Take 13 crystals of four elements. Their mean nearest-neighbour distance and band gap, as listed below, were obtained from r2SCAN calculations in VASP 6.6.1. The mean atomic mass is not a calculated result. It follows directly from the formula.

| crystal | mean atomic mass (u) | mean nearest-neighbour distance (Å) | band gap (eV) |
|---|---|---|---|
| CsPbBrCl2 (P4/mmm) | 98.2 | 3.099 | 2.1 |
| Na2YSe2F (Cmmm) | 52.0 | 2.570 | 1.7 |
| TaNbAsP (Pm) | 94.9 | 2.551 | 0.0 |
| In4As2PN (R3m) | 81.8 | 2.442 | 0.0 |
| GaInAu2S4 (I-42m) | 88.3 | 2.379 | 0.0 |
| Ti6VSiC4 (P-6m2) | 34.5 | 2.222 | 0.0 |
| ZrTi2MoN4 (R3m) | 42.4 | 2.154 | 0.0 |
| HfTi4CrN6 (P3m1) | 42.2 | 2.126 | 0.0 |
| NaLaTi2O6 (Fm-3m) | 35.4 | 2.098 | 2.2 |
| Mg4ZrSnO8 (P2/m) | 31.1 | 2.030 | 4.3 |
| RbSn2Sb3O12 (R-3) | 48.9 | 1.952 | 2.4 |
| Ba3BPO7 (P6_3mc) | 47.1 | 1.775 | 3.9 |
| NaBeAgF4 (P6_3) | 30.8 | 1.754 | 3.0 |

The mean atomic mass and the mean nearest-neighbour distance tend to move together. A higher mean atomic mass usually comes with a larger mean nearest-neighbour distance. There can be exceptions. Compare RbSn2Sb3O12 with Ti6VSiC4. The mean atomic mass is 48.9 u for RbSn2Sb3O12 and 34.5 u for Ti6VSiC4. The mean nearest-neighbour distance is 1.952 Å for RbSn2Sb3O12 and 2.222 Å for Ti6VSiC4. So here the trend breaks, since the mean nearest-neighbour distance of RbSn2Sb3O12 is smaller. CsPbBrCl2 has the largest mean nearest-neighbour distance here, 3.099 Å. NaBeAgF4 has the smallest, 1.754 Å.